### Minimum direct gap and mean nearest-neighbour distance of crystals that contain selenium

Calculations with HSE06+D3 in VASP supply the minimum direct gap and mean nearest-neighbour distance of 7 crystals that contain selenium, which the following table sets side by side. Unlike the other columns, the mean atomic mass needs no calculation beyond the formula itself. These calculations do not show whether all of these crystals can actually be made, and some of them exist only on paper.

```
crystal      structure  minimum direct gap (eV)  mean nearest-neighbour distance (Å)  mean atomic mass (u)
Ga2Se5            C2/m                     2.35                                2.416                  76.3
Ga7InTe3Se5       P3m1                     1.01                                2.521                  86.3
BiSe2             C2/m                     1.37                                2.585                 122.3
HfSe2             R-3m                     2.22                                2.660                 112.1
In2TeSe          P-6m2                     0.72                                2.736                 109.1
Sc3SbTe4Se2         Pm                     1.27                                2.784                  92.5
Bi3SbTe4Se2         Pm                     0.57                                2.993                 141.7
```

No crystal here has a minimum direct gap above that of Ga2Se5, 2.35 eV, and none falls below that of Bi3SbTe4Se2, 0.57 eV. Sort the crystals by mean nearest-neighbour distance, and their minimum direct gaps mostly run the other way. The trend does not hold for HfSe2 and Ga7InTe3Se5. The mean nearest-neighbour distance of HfSe2 (2.660 Å) exceeds that of Ga7InTe3Se5 (2.521 Å), while the minimum direct gap of HfSe2 (2.22 eV) is larger than the 1.01 eV of Ga7InTe3Se5. On average, the minimum direct gap comes to 0.89 eV for the 4 crystals that contain tellurium and to 1.98 eV for the rest.